Gold-doped crystals: calculated change in volume per atom, substitution energy and density of states near the Fermi level

Here we present change in volume per atom, substitution energy and density of states near the Fermi level for 13 gold-doped crystals, all calculated with PBEsol in VASP 6.6.1.

| crystal | crystal structure | defect | change in volume (%) | substitution energy (eV) | DOS within 0.4 eV of the Fermi level (states/eV per atom) |
|---|---|---|---|---|---|
| Ta | bcc | Au-doped, cell of 32 atoms | -0.3 | -0.39 | 1.1 |
| HgPt3 | Cu3Au type | Au-doped, cell of 32 atoms | -0.5 | 0.09 | 0.9 |
| Co5NiS8 | F-43m | Au-doped, cell of 56 atoms | 1.4 | 1.33 | 0.6 |
| Mg | fcc | Au-doped, cell of 27 atoms | -2.9 | -1.03 | 0.5 |
| Al2PtRu | Heusler | Au-doped, cell of 32 atoms | 0.7 | 1.96 | 0.4 |
| PtSn | NiAs type | Au-doped, cell of 32 atoms | 0.7 | 0.92 | 0.4 |
| RuB2 | Pmmn | Au-doped, cell of 24 atoms | 2.3 | 4.29 | 0.4 |
| ZnNiSb | half-Heusler | Au-doped, cell of 24 atoms | 3.2 | 0.54 | 0.3 |
| Al3CoCu | P3m1 | Au-doped, cell of 30 atoms | 1.6 | -0.29 | 0.3 |
| Cd | hcp | Au-doped, cell of 36 atoms | -1.1 | -0.39 | 0.3 |
| PtSb2 | Pa-3 | Au-doped, cell of 24 atoms | 1.2 | 1.30 | 0.2 |
| LiAl | I4_1/amd | Au-doped, −0.75% biaxial strain in the (001) plane, cell of 32 atoms | 0.2 | -0.43 | 0.2 |
| Pd4Pt2Si3 | Amm2 | Au-doped, cell of 36 atoms | 0.7 | 1.18 | 0.2 |

As a general tendency, the change in volume per atom is larger in crystals whose substitution energy is higher. For Au-doped Al2PtRu and Au-doped ZnNiSb the pattern is reversed: Au-doped Al2PtRu leads in substitution energy (1.96 eV against 0.54 eV), yet its change in volume per atom is smaller (0.7 % against 3.2 %).

Another counterexample comes from Au-doped Pd4Pt2Si3 and Au-doped Al3CoCu. Although Au-doped Pd4Pt2Si3 shows the higher substitution energy of the two, at 1.18 eV against -0.29 eV, its change in volume per atom is smaller, with 0.7 % for Au-doped Pd4Pt2Si3 and 1.6 % for Au-doped Al3CoCu. Among these crystals, Au-doped ZnNiSb has the largest change in volume per atom (3.2 %) and Au-doped Mg the smallest (-2.9 %).

We consider neutral defects only, and their energies assume atoms are exchanged with the pure elements.